The table below lists the band gap and lattice parameter c of 11 crystals of space group I4_1/amd that contain tantalum, calculated with PBEsol in VASP. Mean atomic masses are listed for reference. They follow from the formulas rather than from the calculations.

| crystal | band gap (eV) | c (Å) | mean atomic mass (u) |
|---|---|---|---|
| YTaO4 | 4.4 | 6.6316 | 55.64 |
| LuTaO4 | 4.2 | 6.5627 | 69.99 |
| TaAlO4 | 3.8 | 6.2027 | 45.32 |
| TaGaO4 | 3.7 | 6.4007 | 52.44 |
| TaBiO4 | 2.8 | 6.7632 | 75.65 |
| TaInO4 | 2.7 | 7.0030 | 59.96 |
| TiTa | 0.0 | 6.4905 | 114.41 |
| Ta2N | 0.0 | 8.1356 | 125.30 |
| TaNbN2 | 0.0 | 8.7532 | 75.47 |
| TaO2 | 0.0 | 8.6981 | 70.98 |
| TaVC2 | 0.0 | 8.5809 | 63.98 |

Sorting the table by band gap shows the lattice parameter c changing in the opposite direction in most cases, if not in all. Not every pair follows it, however. For YTaO4 the band gap is 4.4 eV and for TaGaO4 it is 3.7 eV, so YTaO4 has the larger band gap, but its lattice parameter c of 6.6316 Å is larger than the 6.4007 Å found for TaGaO4. A similar exception holds for TaBiO4 compared with TiTa: with 2.8 eV against 0.0 eV, TaBiO4 has the larger band gap, but its lattice parameter c is larger, at 6.7632 Å as opposed to 6.4905 Å for TiTa. Taking only the 7 crystals that contain oxygen, the lattice parameter c averages 6.8946 Å, whereas the others average 7.9901 Å. No crystal here exceeds TaNbN2 in lattice parameter c, and none falls below TaAlO4, whose value of 6.2027 Å compares with 8.7532 Å for TaNbN2.